Below are 7 crystals of space group F-43m that contain chlorine with their lattice parameters a, calculated with SevenNet-l3i5 using SevenNet 0.13.0. The mean atomic mass is not a calculated result. It follows from the formula.

| crystal | a (Å) | mean atomic mass (u) |
|---|---|---|
| Li6AsClO5 | 8.5264 | 17.8 |
| CsClO4 | 8.0784 | 38.7 |
| TlClO4 | 7.7823 | 50.6 |
| CsRbTiCl6 | 10.4242 | 53.2 |
| CsRbZrCl6 | 10.6295 | 58.0 |
| CsRbSnCl6 | 10.5832 | 61.1 |
| CsRbHfCl6 | 10.6037 | 67.7 |

The largest lattice parameter a belongs to CsRbZrCl6 (10.6295 Å), the smallest lattice parameter a to TlClO4 (7.7823 Å). The lattice parameter a mostly goes up with the mean atomic mass. TlClO4 and Li6AsClO5 are an exception. TlClO4 has a higher mean atomic mass than Li6AsClO5 (50.6 u and 17.8 u), but a smaller lattice parameter a (7.7823 Å and 8.5264 Å).